## Results for crystals that contain hydrogen: volume per atom, band gap and formation energy

Calculated with PBE in VASP 6.6.1, the volume per atom, band gap and formation energy of 16 crystals that contain hydrogen are collected in the table below.

| crystal | volume per atom (Å³) | band gap (eV) | formation energy (eV/atom) |
|---|---|---|---|
| Li2PtH4 (I4/mmm) | 9.54 | 1.9 | -0.423 |
| InAuH2O4 (Pm) | 10.49 | 0.0 | -0.765 |
| ZrNb2H4 (I4_1/a) | 9.84 | 0.0 | -0.330 |
| TiFeH2 (Cmmm) | 7.47 | 0.0 | -0.276 |
| SiH2S (P4/mmm) | 12.51 | 0.0 | 0.198 |
| Li2PH2Cl (Pm) | 14.89 | 0.0 | -0.635 |
| HfTiV4H8 (I-4) | 7.89 | 0.0 | -0.293 |
| ZrHfV2H8 (R-3m) | 7.76 | 0.0 | -0.308 |
| Na3AsH6O7 (R3) | 9.84 | 3.9 | -1.359 |
| CuH2 (P4_2/mnm) | 8.72 | 0.0 | 0.278 |
| ZrTiH2 (Pmmm) | 11.57 | 0.0 | -0.375 |
| CsPH2O4 (P2_1) | 15.51 | 5.1 | -1.860 |
| Mg2FeH6 (Fm-3m) | 7.26 | 1.9 | -0.291 |
| MgMoH2O5 (P-1) | 12.23 | 4.0 | -1.927 |
| Rb2Ge2H5Br (P4/mmm) | 19.11 | 0.0 | -0.041 |
| NiH2SO5 (C2/c) | 9.85 | 1.3 | -1.141 |

Band gap and formation energy tend to move in opposite directions here: a higher formation energy mostly comes with a smaller band gap. Against the tendency, Mg2FeH6 has a higher formation energy than InAuH2O4 (-0.291 eV/atom against -0.765 eV/atom) and still a band gap that is larger, 1.9 eV against 0.0 eV. The highest formation energy in the table belongs to CuH2 (0.278 eV/atom), the lowest to MgMoH2O5 (-1.927 eV/atom). The 5 crystals that contain oxygen have a mean formation energy of -1.410 eV/atom, the others one of -0.227 eV/atom. Calculations at the PBE level usually give band gaps smaller than those measured.